### Point defects in crystals that contain silicon, calculated distance to the site's neighbours, density of states near the Fermi level and change in volume per atom

The table below lists the distance to the site's neighbours, density of states near the Fermi level and change in volume per atom of 9 point defects in crystals that contain silicon, calculated with PBE in VASP 6.6.1.

| crystal | crystal structure | defect | mean distance to neighbours (Å) | DOS within 0.4 eV of the Fermi level (states/eV per atom) | change in volume (%) |
|---|---|---|---|---|---|
| Si2C | C2/m | 4.17% As | 2.1087 | 0.19 | 0.99 |
| LaCu2Si2 | I4/mmm | As-doped, cell of 25 atoms | 2.5556 | 0.25 | 0.74 |
| PdPt3Si2 | C222 | 12.5% As | 2.5579 | 0.32 | 1.43 |
| NbSi2 | P6_422 | V-doped, cell of 27 atoms | 2.6627 | 0.34 | −1.33 |
| WSi2 | I4/mmm | 5.56% As | 2.6683 | 0.17 | 0.99 |
| Mo3Si | Fm-3m | Al-doped, cell of 32 atoms | 2.7136 | 0.75 | 0.55 |
| PdPt3Si4 | Pm | 25% As | 2.7279 | 0.33 | 4.33 |
| LaNi2SiSn | I4mm | In-doped, cell of 25 atoms | 2.7442 | 0.68 | 2.77 |
| Ti3VSi2Ge2 | Pmmm | 25% Al, −1.6% biaxial strain in the (001) plane | 2.7877 | 0.71 | 0.80 |

The change in volume per atom did not follow the density of states near the Fermi level in any evident way. The change in volume per atom was largest for PdPt3Si4 with 25% As (4.33 %) and smallest for V-doped NbSi2 (−1.33 %).